The calculated density, minimum direct gap and volume per atom of a set of crystals of space group Pm-3m

Using LDA in ABINIT, we calculated the density, minimum direct gap and volume per atom of 7 crystals of space group Pm-3m, and the results are collected in the table below. The figure for mean atomic mass is no product of the calculations: the formula fixes it.

```
crystal	density (g/cm³)	minimum direct gap (eV)	volume per atom (Å³)	mean atomic mass (u)
Mg3PN	2.821	1.694	13.88	23.58
Mg3ZnO4	4.619	3.759	9.09	25.29
Mg3AsN	3.732	1.592	14.40	32.37
Mg3SbN	4.383	0.968	15.81	41.74
Sr3MgO4	4.899	2.215	14.88	43.90
Sr3CdO4	5.979	0.708	15.25	54.91
BaSr3O4	5.554	2.147	17.35	58.02
```

On the whole, crystals with a higher mean atomic mass also have a larger volume per atom, though the rule is not strict. The trend is not without exceptions. The mean atomic mass of Mg3ZnO4 is higher than that of Mg3PN, 25.29 u compared with 23.58 u, but the volume per atom of Mg3ZnO4 is smaller: 9.09 Å³ against 13.88 Å³. The volume per atom spans the range from 9.09 Å³ for Mg3ZnO4 to 17.35 Å³ for BaSr3O4. The 3 crystals that contain strontium have a mean volume per atom of 15.83 Å³, against 13.29 Å³ for the rest. The series Mg3PN 13.88 Å³, Mg3AsN 14.40 Å³, Mg3SbN 15.81 Å³ shows the volume per atom increasing steadily as one element is swapped for the next one down its group.